## Crystals of two elements: calculated Fermi velocity and minimum optical phonon frequency

The following table gives calculated values for the Fermi velocity and minimum optical phonon frequency of 15 crystals of two elements. The calculations were carried out in the unnamed code with PBEsol.

```
crystal     structure  mean Fermi velocity (×10⁵ m/s)  min. optical phonon at Γ (cm⁻¹)
InGe            I-4m2                            10.3                            22.97
Ge3Sn            Cmmm                            10.4                            45.24
Ag3Rh           P-6m2                             4.7                            52.47
NiMo             Pmma                             3.2                            72.67
VPt2             Immm                             4.7                           109.96
PdPt3          I4/mmm                             3.3                           113.65
RuMo             R-3m                             5.7                           113.78
Ti3Mn      Cu3Au type                             2.9                           119.55
NbW2             Fmmm                             8.3                           121.27
In2Ir    antifluorite                             8.2                           146.16
NbW2        CdI2 type                             8.0                           156.36
AlAs        NiAs type                             6.5                           156.85
V2In           I4/mmm                             3.4                           163.25
MnBe3      Cu3Au type                             3.2                           479.23
YH2          fluorite                             6.3                           944.90
```

Of the crystals in the table, YH2 has the highest minimum optical phonon frequency, 944.90 cm⁻¹, and InGe has the lowest, 22.97 cm⁻¹. For the crystals listed, minimum optical phonon frequency and Fermi velocity appear to be unrelated. For Ti3Mn the minimum optical phonon frequency is 119.55 cm⁻¹ and for NbW2 (Fmmm) it is 121.27 cm⁻¹, almost the same value. The Fermi velocity, on the other hand, is 2.9 ×10⁵ m/s for Ti3Mn and 8.3 ×10⁵ m/s for NbW2 (Fmmm).